Calculations with PBE in the unnamed code gave the maximum atomic spin moment and density listed here. The table holds 9 crystals of space group P-6m2.

| crystal | max. spin moment of an atom (μB) | density (g/cm³) |
|---|---|---|
| Ni2BrN | 0.000 | 6.85 |
| Al2CuHgO4 | 0.213 | 6.86 |
| TiMoN2 | 0.341 | 7.18 |
| Co3Ge2 | 0.909 | 8.21 |
| Sc2Ni2N3Cl3 | 1.064 | 3.87 |
| Co3Cu5 | 1.655 | 8.14 |
| Fe7Si4 | 2.205 | 6.39 |
| Fe7Ge4 | 2.365 | 7.96 |
| FeCu2Se3 | 2.858 | 5.62 |

The maximum atomic spin moment ranges from 0.000 μB for Ni2BrN to 2.858 μB for FeCu2Se3. Knowing the maximum atomic spin moment of a crystal here does not help to guess its density. Split the table in two. The 3 crystals that contain iron have a mean maximum atomic spin moment of 2.476 μB. The rest have a mean of 0.697 μB.